We calculated static permittivity and mean nearest-neighbour distance for 10 crystals with the antifluorite structure. The runs used PBE in VASP 6.6.1. Results are in the table.

```
crystal  static relative permittivity  mean nearest-neighbour distance (Å)
Cs2Te                            6.48                               3.9019
Rb2Te                            6.22                               3.7262
Rb2Se                            6.43                               3.5163
K2Se                             6.37                               3.3567
Na2Te                            7.77                               3.1702
Na2Se                            7.30                               2.9607
Na2S                             7.03                               2.8400
K2O                              9.32                               2.8084
Li2Se                            8.18                               2.6002
Li2O                             7.60                               2.0031
```

The trend is negative. Crystals whose mean nearest-neighbour distance is larger usually show a lower static permittivity. Cs2Te and K2Se do not fit. With 3.9019 Å against 3.3567 Å, Cs2Te has the larger mean nearest-neighbour distance. Its static permittivity, 6.48, is nonetheless higher than that of K2Se, 6.37. Compare also Na2Te with Na2S. The mean nearest-neighbour distance is larger for Na2Te (3.1702 Å) than for Na2S (2.8400 Å). The static permittivity does not follow. It is higher for Na2Te (7.77) than for Na2S (7.03).